Using VASP and PBEsol, we calculated the change in volume per atom, distance to the site's neighbours and maximum gap near the Fermi level of 8 sulfur-doped crystals, and the table that follows lists them for each crystal.

```
crystal       crystal structure                                                             defect  change in volume (%)  mean distance to neighbours (Å)  max. gap near the Fermi level (eV)
K2BrCl                     R-3m                                          S-doped, cell of 28 atoms                 0.555                             3.21                                 3.3
AlGaIn4As2P4               C222                                          S-doped, cell of 24 atoms                 0.181                             2.62                                 0.5
SrZnPF                   P4/nmm                                          S-doped, cell of 32 atoms                 0.374                             2.55                                 0.8
Al2InAsP2                  P3m1                                          S-doped, cell of 24 atoms                −0.394                             2.46                                 0.3
Cs2AgSbBr6                Fm-3m                                          S-doped, cell of 30 atoms                −2.320                             2.43                                 0.6
ScAlN2                     C2/m                                          S-doped, cell of 48 atoms                 2.344                             2.35                                 0.7
GaAlN2                     P3m1  S-doped, −2% biaxial strain in the (0001) plane, cell of 36 atoms                 2.446                             2.23                                 2.6
LiH2N                       I-4                                          S-doped, cell of 32 atoms                 7.985                             1.71                                 0.9
```

Crystals with a larger maximum gap near the Fermi level tend to have a larger change in volume per atom as well. Not every pair follows the trend. Compare S-doped K2BrCl and S-doped LiH2N: the maximum gap near the Fermi level is 3.3 eV for S-doped K2BrCl and 0.9 eV for S-doped LiH2N, while the change in volume per atom is 0.555 % and 7.985 %, so here the change in volume per atom is smaller for the crystal whose maximum gap near the Fermi level is larger. As for the change in volume per atom, the two ends of the range are marked by S-doped LiH2N with 7.985 % and by S-doped Cs2AgSbBr6 with −2.320 %. Averaged over the 3 crystals that contain nitrogen, the change in volume per atom comes to 4.258 %, compared with −0.321 % for the rest of the table.